This table holds mean nearest-neighbour distance, density of states near the Fermi level, density and band gap of 17 crystals of space group C2/m that contain aluminium. Each value is an r2SCAN result from the unnamed code.

```
crystal    mean nearest-neighbour distance (Å)  DOS within 0.2 eV of the Fermi level (states/eV per atom)  density (g/cm³)  band gap (eV)
MgAl5                                     2.83                                                      0.343             2.61            0.0
Al5Ag                                     2.83                                                      0.353             4.13            0.0
TiAl5                                     2.78                                                      0.622             3.16            0.0
Zn2Al5                                    2.78                                                      0.347             4.04            0.0
Al5Cu                                     2.74                                                      0.374             3.63            0.0
TaNbAl6                                   2.71                                                      0.122             5.76            0.0
Al5Ni                                     2.70                                                      0.365             3.69            0.0
Al3Cu                                     2.66                                                      0.332             4.08            0.0
AlCuAg                                    2.64                                                      0.228             7.54            0.0
Al2PtRh                                   2.58                                                      0.540            10.18            0.0
Al4Cu3                                    2.58                                                      0.317             5.18            0.0
Al2CuRh                                   2.56                                                      0.326             6.75            0.0
Al2Cu2Pt                                  2.55                                                      0.278             9.39            0.0
Al2NiRh                                   2.51                                                      0.541             6.84            0.0
Al5Cu3Ru2                                 2.51                                                      0.365             6.70            0.0
ZnAlIr4B4                                 2.24                                                      0.203            13.41            0.0
Nb4AlN5                                   2.06                                                      0.293             7.52            0.0
```

- 13.41 g/cm³ for ZnAlIr4B4 is the highest density listed. The lowest is 2.61 g/cm³, for MgAl5.
- Crystals with a larger mean nearest-neighbour distance mostly have a lower density.
- Against the trend, AlCuAg has a larger mean nearest-neighbour distance than Al5Cu3Ru2, 2.64 Å against 2.51 Å, and a density that is higher, 7.54 g/cm³ against 6.70 g/cm³.